### Outward shift of the neighbours, defect formation energy and maximum shift of a host atom of molybdenum vacancies, calculated values

Listed in this table are 16 molybdenum vacancies, together with their outward shift of the neighbours, defect formation energy and maximum shift of a host atom. All values were calculated with MACE-MPA-0+D3(BJ) using MACE.

| crystal | crystal structure | defect | mean outward shift of neighbours (Å) | defect formation energy (eV) | max. shift of a host atom (Å) |
|---|---|---|---|---|---|
| W2Mo2Se7S | P3m1 | Mo vacancy (next to 6 Se), cell of 35 atoms | -0.2 | 3.75 | 0.18 |
| WMoSe4 | P-3m1 | Mo vacancy, cell of 35 atoms | -0.2 | 3.79 | 0.17 |
| W2Mo2TeSe7 | P3m1 | Mo vacancy (next to 6 Se), cell of 35 atoms | -0.2 | 3.81 | 0.16 |
| WMoSe2S2 | P-6m2 | Mo vacancy, −1.5% biaxial strain in the (0001) plane, cell of 23 atoms | -0.1 | 3.79 | 0.14 |
| WMo3Se4S4 | P3m1 | Mo vacancy (site 3 of 3), cell of 35 atoms | -0.1 | 4.21 | 0.15 |
| MoSe2 | P6_3/mmc | Mo vacancy, cell of 23 atoms | -0.1 | 3.91 | 0.13 |
| WMoS4 | P-6m2 | Mo vacancy, cell of 23 atoms | -0.1 | 5.57 | 0.13 |
| MoSeS | P3m1 | Mo vacancy (site 1 of 4), cell of 35 atoms | -0.1 | 4.33 | 0.15 |
| Mo4Se7S | Cm | Mo vacancy (site 4 of 4), cell of 23 atoms | -0.1 | 3.92 | 0.17 |
| Mo2SeS3 | Pmn2_1 | Mo vacancy (next to 3 S and 3 Se), cell of 23 atoms | -0.1 | 4.67 | 0.21 |
| WMoTeSe3 | Imm2 | Mo vacancy, cell of 23 atoms | -0.1 | 3.70 | 0.34 |
| Mo2TeSeS2 | P3m1 | Mo vacancy (next to 3 S and 3 Te), cell of 23 atoms | -0.1 | 3.01 | 0.21 |
| WMoSeS3 | P3m1 | Mo vacancy (next to 6 S), cell of 35 atoms | -0.1 | 5.42 | 0.15 |
| WMoTe2S2 | P3m1 | Mo vacancy, cell of 23 atoms | -0.1 | 2.82 | 0.28 |
| WMo3Se2S6 | P-6m2 | Mo vacancy (site 1 of 2), cell of 35 atoms | -0.1 | 5.27 | 0.11 |
| WMo3S8 | Pmm2 | Mo vacancy (site 2 of 3), cell of 23 atoms | -0.1 | 5.17 | 0.10 |

As a rule, the defect formation energy and the maximum shift of a host atom move in opposite directions in this table, although individual crystals may depart from this. The tendency does not hold for the Mo vacancy in Mo2SeS3 and the Mo vacancy in WMoSe2S2. With a defect formation energy of 4.67 eV, the Mo vacancy in Mo2SeS3 lies above the Mo vacancy in WMoSe2S2 at 3.79 eV, yet the maximum shift of a host atom of the Mo vacancy in Mo2SeS3 is larger, with 0.21 Å against 0.14 Å. At the upper end of the range in defect formation energy stands the Mo vacancy in WMoS4, with 5.57 eV. At the lower end stands the Mo vacancy in WMoTe2S2, with 2.82 eV.

All defects considered are neutral. Their energies are given for atoms exchanged with the pure elements.